**How crystals that contain zinc compare in band gap and density**

The band gap and density shown for these 10 crystals that contain zinc are calculated values, obtained with PBE in the unnamed plane-wave code.

| crystal | structure | band gap (eV) | density (g/cm³) |
|---|---|---|---|
| ZnSO4 | F-43m | 4.2 | 2.2 |
| Mg2ZnSi3N6 | P31m | 1.2 | 3.6 |
| Zn2Al5 | C2/m | 0.0 | 3.9 |
| Zn7CdS8 | P3m1 | 1.6 | 4.1 |
| Ca2Zn3Te3Se2 | R3m | 0.6 | 4.3 |
| MgZn2Cd3Se2S4 | P3m1 | 1.3 | 4.4 |
| Zn5CoO6 | Cm | 0.0 | 5.4 |
| ZnHgSe2 | R3m | 0.0 | 6.5 |
| ZnNi | CsCl type | 0.0 | 8.5 |
| ZnCd2Ag | Heusler | 0.0 | 8.7 |

Averaged over the 3 crystals that contain sulfur, the band gap comes to 2.4 eV. For the others it is 0.3 eV. A higher density generally goes with a smaller band gap here, although individual crystals may not follow it. The rule does not hold for every pair. MgZn2Cd3Se2S4 has a higher density than Zn2Al5 (4.4 g/cm³ against 3.9 g/cm³), yet a larger band gap (1.3 eV against 0.0 eV). Zn7CdS8 and Mg2ZnSi3N6 also go against the trend: Zn7CdS8 has the higher density, 4.1 g/cm³ against 3.6 g/cm³, yet its band gap is larger than that of Mg2ZnSi3N6, 1.6 eV against 1.2 eV.

PBE tends to give band gaps that are smaller than the measured values.